### Calculated mean nearest-neighbour distance, density of states near the Fermi level and band gap for crystals of four elements

The table lists the mean nearest-neighbour distance, density of states near the Fermi level and band gap of 11 crystals of four elements, calculated with r2SCAN in the unnamed plane-wave code. The mean atomic mass is taken from the formula, so it is not an output of the calculations.

| crystal | mean nearest-neighbour distance (Å) | mean atomic mass (u) | DOS within 0.2 eV of the Fermi level (states/eV per atom) | band gap (eV) |
|---|---|---|---|---|
| TaCo3Ru3Mo (Pm) | 2.564 | 95 | 0.77 | 0.00 |
| TiRuWC (P6_3mc) | 2.253 | 86 | 0.62 | 0.00 |
| V3WSi2C2 (P3m1) | 2.173 | 52 | 0.55 | 0.00 |
| HfAlCoRh (P4mm) | 2.622 | 92 | 0.52 | 0.00 |
| Ga2TlCuTe4 (I-42m) | 2.690 | 115 | 0.50 | 0.00 |
| Ta2Pt3Ir3B2 (P4mm) | 2.211 | 155 | 0.32 | 0.00 |
| Sr2ZrNbO6 (I4/m) | 2.153 | 46 | 0.24 | 0.00 |
| NbPb2BiO6 (P4/mmm) | 2.234 | 81 | 0.18 | 0.00 |
| AlBPN (Pmm2) | 1.787 | 21 | 0.16 | 0.00 |
| In4SbPN2 (Cm) | 2.301 | 80 | 0.16 | 0.00 |
| Ni2Pd2SiGe (P4mm) | 2.342 | 72 | 0.15 | 0.00 |

Crystals with a larger mean nearest-neighbour distance mostly have a higher mean atomic mass as well. Ni2Pd2SiGe goes against this tendency: its mean nearest-neighbour distance is larger than that of Ta2Pt3Ir3B2 (2.342 Å against 2.211 Å), yet its mean atomic mass is lower (72 u against 155 u). Among these crystals, the mean nearest-neighbour distance is largest for Ga2TlCuTe4 (2.690 Å) and smallest for AlBPN (1.787 Å).